## Volume per atom and minimum direct gap for crystals of space group P-6m2 that contain sulfur

Below are 8 crystals of space group P-6m2 that contain sulfur with their volume per atom and minimum direct gap. Each value was computed in VASP at the PBEsol level.

```
crystal,volume per atom (Å³),minimum direct gap (eV)
Mg3CdS4,21.714,1.886
Zn4Se3S,21.891,0.280
NaLi2CuS2,15.145,0.569
Y2GaInS6,23.228,0.416
Sc2GaInS6,21.589,0.177
CdZnS2,21.527,0.817
CaLa3As3S,32.261,0.775
Li2CuAgS2,15.614,0.212
```

Sorting by minimum direct gap does not sort the volume per atom in any clear way. Of all entries, CaLa3As3S shows the largest volume per atom, 32.261 Å³. At the other end is NaLi2CuS2, with 15.145 Å³.